Calculated values: formation energies of crystals that contain tungsten

For 15 crystals that contain tungsten, the formation energies were computed with r2SCAN using GPAW, and the results are given in the table. No calculation is involved in the mean atomic mass, which is obtained from the formula of each crystal.

| crystal | structure | mean atomic mass (u) | formation energy (eV/atom) |
|---|---|---|---|
| AlW3 | Immm | 144.6 | 0.03 |
| In3W | Fm-3m | 132.1 | 0.92 |
| W2B | Pbcn | 126.2 | −0.11 |
| Hf2AlW2C3 | P-3m1 | 98.5 | −0.41 |
| WMoSe6 | P4mm | 94.2 | 0.07 |
| ZrV2W3Si3 | Amm2 | 92.1 | −0.34 |
| TaW3Si7Ge | Cm | 83.5 | −0.27 |
| W4Mo3N7 | P-6m2 | 80.1 | −0.29 |
| TaW2Mo2C5 | P-6m2 | 80.1 | −0.24 |
| NbPdW2Si5 | Cm | 78.6 | −0.22 |
| Ta2WMoSi8 | Cmm2 | 72.2 | −0.37 |
| Ba2WMoO8 | I-4 | 56.9 | −2.82 |
| Zn3WN4 | Pmn2_1 | 54.5 | −0.43 |
| WTeO6 | P2/m | 50.9 | −1.63 |
| V2WMoSi8 | Cmm2 | 50.5 | −0.38 |

At 0.92 eV/atom, In3W has the highest formation energy in the table, and Ba2WMoO8, at −2.82 eV/atom, has the lowest. Across the table, the formation energy is usually higher where the mean atomic mass is higher. Compared with NbPdW2Si5, Hf2AlW2C3 has a higher mean atomic mass (98.5 u versus 78.6 u) but a lower formation energy (−0.41 eV/atom versus −0.22 eV/atom), contrary to the general pattern.